# Point defects in crystals that contain nitrogen compared by outward shift of the neighbours and maximum shift of a host atom

For 18 point defects in crystals that contain nitrogen, the outward shift of the neighbours and maximum shift of a host atom below were calculated with SevenNet-l3i5+D3(BJ) in SevenNet 0.13.0.

| crystal | crystal structure | defect | mean outward shift of neighbours (Å) | max. shift of a host atom (Å) |
|---|---|---|---|---|
| SiGeN2O | Cm | O vacancy (next to 2 Si), cell of 29 atoms | -0.258 | 0.27 |
| InAlN2 | I-42d | Al-on-In antisite, cell of 32 atoms | -0.193 | 0.20 |
| Ge3N4 | P31c | N vacancy (site 4 of 4), cell of 27 atoms | -0.160 | 0.16 |
| Si3Sn3N8 | C2 | Sn vacancy (site 2 of 2), cell of 27 atoms | -0.150 | 0.28 |
| GaN | wurtzite | N vacancy, cell of 35 atoms | -0.150 | 0.23 |
| SiGeSnN4 | Cc | N vacancy (site 2 of 4), cell of 27 atoms | -0.119 | 0.45 |
| HfSiGe4N8 | C2/m | N vacancy (next to 3 Ge and 1 Hf), cell of 27 atoms | -0.091 | 0.31 |
| ZrTiN2O | Cc | Ti-on-Zr antisite, cell of 30 atoms | -0.090 | 0.16 |
| Al5GaN6 | P3m1 | N vacancy (site 4 of 6), cell of 47 atoms | -0.058 | 0.13 |
| YSc3In2N6 | Pmm2 | Sc-on-In antisite (site 2 of 2), cell of 24 atoms | -0.039 | 0.05 |
| TaNb2N3 | R32 | Ta-on-Nb antisite, −1% biaxial strain in the (0001) plane, cell of 24 atoms | -0.018 | 0.02 |
| YSc4InN6 | C2 | In-on-Sc antisite (site 1 of 4), cell of 36 atoms | 0.045 | 0.06 |
| AlGaInN3 | Cm | In vacancy (site 1 of 2), cell of 23 atoms | 0.050 | 0.25 |
| ScInN2 | P4/mmm | Sc vacancy, cell of 31 atoms | 0.139 | 0.16 |
| YSc3InN5 | Imm2 | Sc vacancy (site 2 of 3), cell of 29 atoms | 0.167 | 0.19 |
| YSc2InN4 | I-4m2 | Sc vacancy (site 1 of 2), cell of 31 atoms | 0.174 | 0.21 |
| AlIn2N3 | P3m1 | In-on-Al antisite (site 1 of 2), cell of 36 atoms | 0.218 | 0.22 |
| Sc3GaN4 | P-43m | Sc vacancy, cell of 31 atoms | 0.232 | 0.25 |

The outward shift of the neighbours ranges from -0.258 Å for the O vacancy in SiGeN2O to 0.232 Å for the Sc vacancy in Sc3GaN4. Knowing the outward shift of the neighbours of a crystal in this table says little about its maximum shift of a host atom. Averaged over the 6 crystals that contain scandium, the outward shift of the neighbours is 0.120 Å. The remaining crystals average -0.085 Å.